The table lists the effective hole mass, formation energy and mean nearest-neighbour distance of 14 crystals of three elements, calculated with r2SCAN in VASP. Unlike the other values, the mean atomic mass comes directly from the formula.

| crystal | structure | hole mass (mₑ) | formation energy (eV/atom) | mean nearest-neighbour distance (Å) | mean atomic mass (u) |
|---|---|---|---|---|---|
| MgSc2Se4 | spinel | 0.5 | −1.8420 | 2.606 | 61.4 |
| TiSi3O8 | Immm | 1.4 | −2.9527 | 1.784 | 21.7 |
| LiGaC | half-Heusler | 0.3 | 0.0076 | 2.143 | 29.6 |
| Zn3SeS2 | Imm2 | 0.4 | −0.9316 | 2.349 | 56.5 |
| MgZn3S4 | Pm | 0.5 | −1.1401 | 2.343 | 43.6 |
| Pb5Te4S | I4/mmm | 0.1 | −0.5191 | 3.131 | 157.8 |
| Li2GeN2 | I4/mmm | 1.1 | −0.2297 | 1.840 | 22.9 |
| Si5SnC6 | C2 | 0.5 | −0.1321 | 1.904 | 27.6 |
| MgZnS2 | R3m | 0.5 | −1.3014 | 2.362 | 38.5 |
| KNaCl2 | Cmcm | 4.6 | −1.9758 | 2.815 | 33.2 |
| Sr3PbS4 | Pm-3m | 0.2 | −2.0299 | 3.013 | 74.8 |
| Si7SnC8 | P3m1 | 0.6 | −0.1421 | 1.895 | 25.7 |
| Ga7As6P | R3m | 0.1 | −0.4617 | 2.431 | 69.2 |
| ZnSnAs2 | I-42d | 0.1 | −0.2663 | 2.505 | 83.5 |

At 3.131 Å, the mean nearest-neighbour distance of Pb5Te4S is the largest in the table. At 1.784 Å, that of TiSi3O8 is the smallest. Crystals with larger mean nearest-neighbour distances mostly have higher mean atomic masses as well. The trend does not always hold. KNaCl2 has a larger mean nearest-neighbour distance than Zn3SeS2 (2.815 Å against 2.349 Å), yet its mean atomic mass is lower: 33.2 u compared with 56.5 u.